## Calculated band gap and effective hole mass for single layers

This table gives 9 single layers with their band gap and effective hole mass, calculated in FLEUR MaX-R8.1 with LDA. Relaxation of the structures was done earlier, with PBEsol.

```
crystal     band gap (eV)  hole mass (mₑ)
CaCl2                5.58           2.989
Ge4TeSe3             0.81           0.115
GeSnBi4Se8           0.38           0.459
SnTe                 0.56           0.048
GeSnBi4Te8           0.59           0.563
GeSnBi4S8            0.52           0.717
ZrSn2S6              0.81           0.323
ZrHf2S6              0.99           0.232
GeTe                 0.64           0.078
```

The largest effective hole mass belongs to CaCl2 (2.989 mₑ), the smallest effective hole mass to SnTe (0.048 mₑ). No clear relation between effective hole mass and band gap shows in this table.